The table lists the band gap and surface energy of 16 films with (100) faces that contain arsenic. All values were calculated with PBE in VASP 6.6.1.

| crystal | crystal structure | film | band gap (eV) | surface energy (J/m²) |
|---|---|---|---|---|
| NbAs2(100) | C2/m | 4.1 Å | 0.0 | 1.00 |
| Ga3In2As3N2(100) | Imm2 | 5.8 Å | 0.0 | 0.62 |
| In5As2P3(100) | Imm2 | 8.6 Å | 1.0 | 0.51 |
| AlNiPtAs(100) | Pmn2_1 | 5.6 Å | 0.0 | 1.22 |
| AlNi2As(100) | Pmn2_1 | 10.6 Å | 0.0 | 1.41 |
| Ga2In3As5(100) | I-4m2 | 6.4 Å | 0.4 | 0.51 |
| GaIn2Sb2As(100) | Imm2 | 8.9 Å | 0.7 | 0.35 |
| GaInAs2(100) | C2 | 21.1 Å | 0.4 | 0.48 |
| GaAlAs2(100) | C2 | 14.2 Å | 0.9 | 0.64 |
| Ga2BAs3(100) | Imm2 | 7.6 Å | 0.6 | 0.54 |
| In5As4P(100) | I-4m2 | 4.3 Å | 1.4 | 0.38 |
| Al3As2N(100) | I-4m2 | 5.6 Å | 0.0 | 0.76 |
| Ga3SbAsP(100) | Imm2 | 6.2 Å | 0.0 | 0.57 |
| In2SbAs(100) | Pmn2_1 | 6.8 Å | 0.4 | 0.41 |
| Ga5Sb2As3(100) | C2 | 14.1 Å | 0.7 | 0.71 |
| LiFeAs(100) | P4/nmm | 3.8 Å | 0.0 | 1.02 |

- Sorted by surface energy, the table starts with GaIn2Sb2As(100) at 0.35 J/m². It ends with AlNi2As(100) at 1.41 J/m².
- Crystals with a larger band gap mostly have a lower surface energy.
- GaAlAs2(100) and GaInAs2(100) go against this tendency. GaAlAs2(100) has the larger band gap, 0.9 eV against 0.4 eV. Yet its surface energy is higher, 0.64 J/m² against 0.48 J/m².
- The 4 crystals that contain aluminium have a mean surface energy of 1.01 J/m². The others have a mean of 0.59 J/m².